Effective hole mass and mean nearest-neighbour distance calculated for crystals of space group Imm2

Unnamed-code calculations at the PBE level were carried out for 11 crystals of space group Imm2, and the resulting effective hole mass and mean nearest-neighbour distance are tabulated below. The mean atomic mass is not a result of the calculations but follows directly from the formula.

```
crystal,mean atomic mass (u),hole mass (mₑ),mean nearest-neighbour distance (Å)
Al4GaP5,33.25,0.3,2.38
Al5AsP4,33.37,0.4,2.39
HfSi2SnO8,40.11,1.7,1.82
SiGe3Sn4O16,40.70,1.5,1.92
Al3As2P,43.63,0.3,2.42
Li4Ag4S3O,47.62,1.3,2.21
ZnCd2S3,64.40,0.3,2.43
Al2Ga3SbAs4,68.46,0.1,2.51
Sc2GeTe3Se,89.19,0.4,2.79
ZnCd2Te3,112.17,0.1,2.74
CdHgPb3Se5,132.95,1.7,2.83
```

The mean nearest-neighbour distance is mostly larger where the mean atomic mass is higher. An exception is formed by HfSi2SnO8 and Al4GaP5: the mean atomic mass of HfSi2SnO8 (40.11 u) is higher than that of Al4GaP5 (33.25 u), yet its mean nearest-neighbour distance (1.82 Å) is smaller than that of Al4GaP5 (2.38 Å).

It cannot be concluded from calculations of this kind that all of these crystals can be made. Some exist only on paper.